## Calculated densities of crystals that contain tin

For 11 crystals that contain tin, the densities were computed with PET-MAD-S 1.6, using UPET. The results are given in the table. Unlike the other columns, the mean atomic mass follows from the chemical formula and needs no calculation.

| crystal | structure | density (g/cm³) | mean atomic mass (u) |
|---|---|---|---|
| LiAlSn | half-Heusler | 3.833 | 50.88 |
| Zr3Sn3N8 | Imm2 | 6.570 | 52.99 |
| Si5Ge2Sn2C | Imm2 | 4.251 | 53.51 |
| Si3Ge3Sn2C2 | R3m | 4.902 | 56.36 |
| Si4GeSn3 | P2 | 4.393 | 67.64 |
| SnP | I4mm | 5.556 | 74.84 |
| Sn3PbSeS3 | P4/mmm | 5.898 | 92.31 |
| Sn3TeSe2 | Immm | 6.093 | 106.95 |
| Ni2AuSn | Cmcm | 12.433 | 108.27 |
| InSn | CsCl type | 7.357 | 116.76 |
| Hf3Ge4Sn | P3m1 | 7.396 | 118.09 |

The density ranges from 3.833 g/cm³ for LiAlSn to 12.433 g/cm³ for Ni2AuSn. The density and the mean atomic mass tend to go together in this table: a higher density usually comes with a higher mean atomic mass.

Compare Zr3Sn3N8 with Si4GeSn3. Although Zr3Sn3N8 has the higher density (6.570 g/cm³ versus 4.393 g/cm³), its mean atomic mass of 52.99 u is lower than the 67.64 u of Si4GeSn3. Even though its atoms are heavier, Si4GeSn3 ends up less dense than Zr3Sn3N8. The reason is that each atom in Si4GeSn3 takes up more room, 25.6 Å³ compared with 13.4 Å³. Of the crystals in the table, 3 contain silicon. Their mean density is 4.515 g/cm³, while the others average 6.892 g/cm³.